# Computed density and Poisson's ratio for crystals of space group P6_3/mmc that contain antimony

For 8 crystals of space group P6_3/mmc that contain antimony, the density and Poisson's ratio were calculated with PBEsol using VASP 6.6.1 and are given below.

| crystal | density (g/cm³) | Poisson's ratio |
|---|---|---|
| SiSb | 4.750 | 0.32 |
| Rb3Sb | 3.295 | 0.29 |
| K3Sb | 2.367 | 0.28 |
| Na3Sb | 2.746 | 0.24 |
| Li2CuSb | 4.685 | 0.23 |
| KZnSb | 4.102 | 0.22 |
| KBeSb | 3.470 | 0.20 |
| Li3Sb | 3.072 | 0.17 |

The Poisson's ratio ranges from 0.17 for Li3Sb to 0.32 for SiSb. No clear link between the Poisson's ratio and the density is apparent in these data.